### Computed minimum direct gap and ionisation energy across films with (010) faces

Here are calculated values for 16 films with (010) faces, covering minimum direct gap and ionisation energy, obtained with revPBE using SIESTA. Before these calculations, all structures had been relaxed with PBEsol.

| crystal | crystal structure | film | minimum direct gap (eV) | ionisation energy (eV) |
|---|---|---|---|---|
| HfTiO4(010) | P2_12_12 | 10.2 Å | 2.9 | 6.5 |
| Li2TiO3(010) | C2/c | 12.8 Å | 1.9 | 6.2 |
| CsPbI3(010) | Pnma | 4.8 Å | 3.3 | 5.8 |
| Al2GaIn3As3P3(010) | Cm | 6.1 Å | 0.7 | 5.1 |
| La2MgTiO6(010) | P2_1/c | 5.6 Å | 3.5 | 5.0 |
| AlGaInAs3(010) | Cm | 6.2 Å | 0.9 | 4.9 |
| Y3AlO6(010) | Cm | 3.5 Å | 3.3 | 4.9 |
| Na2LiN3O6(010) | Imm2 | 5.1 Å | 2.5 | 4.8 |
| Si4GeC3(010) | Cm | 6.4 Å | 1.1 | 4.7 |
| Ag2Te(010) | P2_1/c | 6.6 Å | 0.6 | 4.6 |
| Ga3SbAs2(010) | Imm2 | 18.5 Å | 0.7 | 4.3 |
| Pb5Te3Se2(010) | C2/m | 6.3 Å | 1.1 | 4.3 |
| Ge2Sb2Te5(010) | Cm | 6.0 Å | 0.5 | 4.1 |
| Si3Ge(010) | Cc | 10.0 Å, H-capped | 0.2 | 4.1 |
| Ca2CuO3(010) | Immm | 7.6 Å | 0.6 | 3.6 |
| YSc2AlN4(010) | Cm | 7.9 Å | 0.6 | 2.8 |

The minimum direct gap is largest for La2MgTiO6(010), at 3.5 eV, and smallest for Si3Ge(010), at 0.2 eV. As a rough rule in this table, the minimum direct gap is larger for crystals whose ionisation energy is higher, although not every pair follows it. One pair that goes against the trend is Al2GaIn3As3P3(010) and Na2LiN3O6(010). The ionisation energy is 5.1 eV for Al2GaIn3As3P3(010) and 4.8 eV for Na2LiN3O6(010), while the minimum direct gap is 0.7 eV and 2.5 eV, so the minimum direct gap of Al2GaIn3As3P3(010) is smaller despite its higher ionisation energy. Li2TiO3(010) versus Y3AlO6(010) breaks the pattern too. Although Li2TiO3(010) is the one with the higher ionisation energy (6.2 eV, where Y3AlO6(010) has 4.9 eV), its minimum direct gap is smaller, with 1.9 eV for Li2TiO3(010) compared with 3.3 eV for Y3AlO6(010). For Al2GaIn3As3P3(010) and La2MgTiO6(010) the ionisation energy is practically the same (5.1 eV and 5.0 eV), whereas the minimum direct gap comes out at 0.7 eV and 3.5 eV respectively.